I ran PBEsol calculations in VASP 6.6.1 for 10 crystals of space group R-3m, and the table gives the maximum atomic spin moment, mean nearest-neighbour distance and formation energy that came out of them.

| crystal | max. spin moment of an atom (μB) | mean nearest-neighbour distance (Å) | formation energy (eV/atom) |
|---|---|---|---|
| Co2PtRh | 1.85 | 2.583 | 0.0433 |
| Co2NiRh | 1.77 | 2.474 | 0.0897 |
| Co3Rh | 1.74 | 2.464 | 0.0893 |
| Mn2GaNi4Pb | 3.41 | 2.441 | -0.0698 |
| GdZnPO | 6.76 | 2.320 | -1.9241 |
| NaNiO2 | 0.72 | 2.058 | -1.1832 |
| LiCrO2 | 2.81 | 2.023 | -2.1082 |
| Li3Ni3AgO8 | 0.58 | 1.952 | -1.0100 |
| Li2Cr3SO8 | 2.66 | 1.880 | -1.7786 |
| SrEu2P2O8 | 6.68 | 1.761 | -2.9619 |

As a tendency, the mean nearest-neighbour distance and the formation energy rise together in this table. The tendency does not hold for GdZnPO and Li3Ni3AgO8. The mean nearest-neighbour distance of GdZnPO is 2.320 Å and that of Li3Ni3AgO8 is 1.952 Å, but the formation energy of GdZnPO, -1.9241 eV/atom, is lower than the -1.0100 eV/atom of Li3Ni3AgO8. The highest formation energy in the table belongs to Co2NiRh, at 0.0897 eV/atom, and the lowest to SrEu2P2O8, at -2.9619 eV/atom.